## Data for crystals of space group P4mm: formation energy, maximum zone-centre phonon frequency without LO shift, elastic constant C44 and bulk modulus

Listed below are 13 crystals of space group P4mm with their formation energy, maximum zone-centre phonon frequency without LO shift, elastic constant C44 and bulk modulus. All values were computed with PET-MAD-S 1.6 using UPET 0.3.1.

\begin{tabular}{lrrrr}
\hline
crystal & formation energy (eV/atom) & max. phonon at Γ, no LO shift (cm⁻¹) & C44 (GPa) & bulk modulus (GPa) \\
\hline
K2Mg2SbP & -0.7679 & 306 & 15.17 & 28 \\
Ta2Mo2Si7Ge & -0.3777 & 407 & 189.02 & 172 \\
Ta3WMo4N4 & -0.7094 & 636 & 127.57 & 256 \\
Li2PbSbP & -0.1914 & 404 & 1.51 & 37 \\
V3ZnCu3Pd & -0.0430 & 289 & 94.09 & 151 \\
Ta2Si3Ge & -0.2906 & 325 & 176.94 & 153 \\
Ca4SnBi & -0.7814 & 210 & 19.91 & 30 \\
LaYPt4Si4 & -1.1740 & 368 & 56.63 & 137 \\
Nb2Ge2BiSb & -0.2586 & 233 & 91.54 & 109 \\
BaPd2SbP & -0.8248 & 257 & 24.34 & 55 \\
YNbCu2Si4 & -0.4224 & 357 & 103.65 & 119 \\
Ti2TaWN2 & -0.6235 & 556 & 105.23 & 191 \\
HfTi2NbN4 & -1.7504 & 600 & 72.25 & 234 \\
\hline
\end{tabular}

The table shows a broad positive relation between elastic constant C44 and bulk modulus: a higher elastic constant C44 usually accompanies a higher bulk modulus. The trend does not hold for Ta2Si3Ge relative to HfTi2NbN4: elastic constant C44 176.94 GPa against 72.25 GPa, bulk modulus 153 GPa against 234 GPa. The crystal with the higher elastic constant C44 thus has the lower bulk modulus.

Of the crystals listed, Ta2Mo2Si7Ge has the highest elastic constant C44 (189.02 GPa) and Li2PbSbP the lowest (1.51 GPa). The 4 crystals that contain tantalum have a mean elastic constant C44 of 149.69 GPa, the remaining ones 53.23 GPa.